For 10 crystals of three elements, the band gaps were calculated with LDA+U, using GPAW 26.7.0, and are given below. Structural relaxation had been done beforehand with r2SCAN. The mean atomic mass was obtained from the formula of each crystal, not from the calculations.

```
crystal  structure  band gap (eV)  mean atomic mass (u)
Cu2PbO2   I4_1/amd           0.91                  73.3
AlAuO2        P3m1           0.00                  64.0
BaCuO2        Cmcm           0.00                  58.2
LaVO4     I4_1/amd           3.26                  42.3
MnCuO2      I4_122           0.00                  37.6
YVO4      I4_1/amd           3.12                  34.0
AlCuO2        P3m1           0.00                  30.6
ScVO4     I4_1/amd           2.78                  26.6
CoHO2         Cmcm           1.35                  23.0
MnHO2         Cmcm           0.00                  22.0
```

The series ScVO4 2.78 eV, YVO4 3.12 eV, LaVO4 3.26 eV differed in one element only, taken from successive rows of one group. Each step down gave a higher band gap. The mean atomic masses did not follow the band gaps in any clear way. A mean band gap of 3.05 eV was found for the 3 crystals that contain vanadium, compared with 0.32 eV for the remaining ones.